The following table gives the outward shift of the neighbours, defect formation energy and gap between filled and empty levels for 15 point defects in crystals that contain oxygen. Every entry is the result of a PBE calculation performed with VASP 6.6.1.

| crystal | crystal structure | defect | mean outward shift of neighbours (Å) | defect formation energy (eV) | gap between filled and empty levels (eV) |
|---|---|---|---|---|---|
| MgZn3O4 | P-43m | Zn vacancy, cell of 31 atoms | 0.2 | 5.5 | 0.00 |
| Mg4SiSnO8 | F-43m | Sn-on-Mg antisite, cell of 28 atoms | 0.2 | 5.2 | 0.56 |
| SnSiO4 | P-42_1m | Sn-on-Si antisite, cell of 24 atoms | 0.2 | 3.4 | 2.00 |
| KIO4 | I4_1/a | K vacancy, cell of 23 atoms | 0.1 | 6.1 | 0.02 |
| Mg2Zn2CdO5 | R3m | O vacancy (site 3 of 5), cell of 29 atoms | 0.0 | 5.2 | 0.00 |
| ZrHfTi2O8 | Pm | Zr-on-Ti antisite (site 1 of 2), cell of 24 atoms | 0.1 | −0.7 | 3.51 |
| ZnO | P4_2/mnm | O vacancy, cell of 31 atoms | −0.2 | 0.9 | 1.68 |
| Mg5Zn2O7 | C2/m | Zn vacancy, cell of 27 atoms | 0.1 | 4.6 | 0.00 |
| Si2N2O | Cmc2_1 | Si vacancy, cell of 29 atoms | 0.1 | 12.6 | 0.25 |
| WTeO6 | R-3 | W-on-Te antisite, +1% biaxial strain in the (0001) plane, cell of 32 atoms | 0.0 | −5.4 | 1.58 |
| Li2HfWO6 | R3 | Hf vacancy, cell of 39 atoms | 0.2 | 15.8 | 0.00 |
| Zn2SiO4 | I-42d | Zn-on-Si antisite, cell of 28 atoms | 0.3 | 8.3 | 0.00 |
| CuAg7O4 | R-3m | Cu-on-Ag antisite (site 2 of 3), cell of 24 atoms | −0.2 | −0.2 | 0.03 |
| Mg3HgO4 | Cmmm | O vacancy (next to 2 Hg and 4 Mg), cell of 31 atoms | 0.0 | 2.1 | 1.55 |
| MgZnO2 | P3m1 | Mg-on-Zn antisite (site 2 of 4), cell of 48 atoms | 0.0 | −2.5 | 1.61 |

A higher defect formation energy goes, in most cases, with a smaller gap between filled and empty levels. A counterexample: the Si vacancy in Si2N2O (defect formation energy 12.6 eV, gap between filled and empty levels 0.25 eV) and the Zn vacancy in Mg5Zn2O7 (defect formation energy 4.6 eV, gap between filled and empty levels 0.00 eV). The defect formation energy of the Si vacancy in Si2N2O is higher, yet its gap between filled and empty levels is larger. A further exception concerns the Sn-on-Si antisite in SnSiO4 and the W-on-Te antisite in WTeO6: the Sn-on-Si antisite in SnSiO4 has the higher defect formation energy (3.4 eV against −5.4 eV), yet its gap between filled and empty levels of 2.00 eV is larger than the 1.58 eV of the W-on-Te antisite in WTeO6.